Density of states near the Fermi level and defect formation energy of nickel vacancies in crystals that contain silicon

In the following table, 10 nickel vacancies in crystals that contain silicon are compared by their density of states near the Fermi level and defect formation energy. These values come from calculations with r2SCAN in VASP.

| crystal | crystal structure | defect | DOS within 0.4 eV of the Fermi level (states/eV per atom) | defect formation energy (eV) |
|---|---|---|---|---|
| CoNiSi4 | P4/mmm | Ni vacancy, cell of 23 atoms | 0.2 | 2.9 |
| NiSi | Pmmn | Ni vacancy, cell of 31 atoms | 0.3 | 1.0 |
| Co2NiSi6 | I4/mmm | Ni vacancy, cell of 35 atoms | 0.3 | 2.6 |
| NiSi2 | fluorite | Ni vacancy, cell of 23 atoms | 0.3 | 1.5 |
| Ti4Ni3PtSi4 | Pm | Ni vacancy (site 1 of 3), cell of 23 atoms | 0.5 | 2.5 |
| CoNi3Si8 | Cmmm | Ni vacancy (site 2 of 2), cell of 23 atoms | 0.2 | 2.8 |
| Ti2CoNi2Si4 | P3m1 | Ni vacancy (next to 5 Si and 3 Ti), cell of 35 atoms | 0.3 | 2.2 |
| CoNiPtSi6 | P3m1 | Ni vacancy, cell of 35 atoms | 0.2 | 3.0 |
| NaLaNi4Si2 | P-6m2 | Ni vacancy (site 2 of 2), cell of 31 atoms | 0.6 | 0.6 |
| Ni2Si3 | P6_3/mmc | Ni vacancy, cell of 39 atoms | 0.3 | 1.3 |

As a rough trend, the density of states near the Fermi level is lower for crystals whose defect formation energy is higher. The Ni vacancy in Ti4Ni3PtSi4 and the Ni vacancy in NiSi go against this tendency. The Ni vacancy in Ti4Ni3PtSi4 has the higher defect formation energy of the two (2.5 eV against 1.0 eV), but its density of states near the Fermi level (0.5 states/eV per atom) is higher than that of the Ni vacancy in NiSi (0.3 states/eV per atom). The mean defect formation energy is 2.7 eV for the 5 crystals that contain cobalt and 1.4 eV for the others. The defect formation energy ranges from 0.6 eV for the Ni vacancy in NaLaNi4Si2 up to 3.0 eV for the Ni vacancy in CoNiPtSi6.